For 6 crystals of space group I4/mmm, the net spin moment per atom, density of states near the Fermi level and degree of spin polarisation near the Fermi level below were calculated with revPBE in SIESTA. Structure relaxation was done separately, with PBE. Unlike the other columns, the mean atomic mass follows directly from the formula.

\begin{tabular}{lrrrr}
\hline
crystal & mean atomic mass (u) & net moment per atom (μB) & DOS within 0.2 eV of the Fermi level (states/eV per atom) & degree of spin polarisation (\%) \\
\hline
Fe4Pt & 83.7 & 2.285 & 0.9 & 68.06 \\
Fe4Pd & 66.0 & 2.264 & 0.9 & 69.04 \\
LaMn2Si2 & 61.0 & 0.756 & 0.6 & 22.87 \\
Fe4Co & 56.5 & 2.328 & 1.1 & 52.96 \\
Sr2RuO4 & 48.6 & 0.052 & 0.5 & 10.58 \\
CaCo2P2 & 44.0 & 0.239 & 0.5 & 25.72 \\
\hline
\end{tabular}

Net spin moment per atom and density of states near the Fermi level mostly rise together here.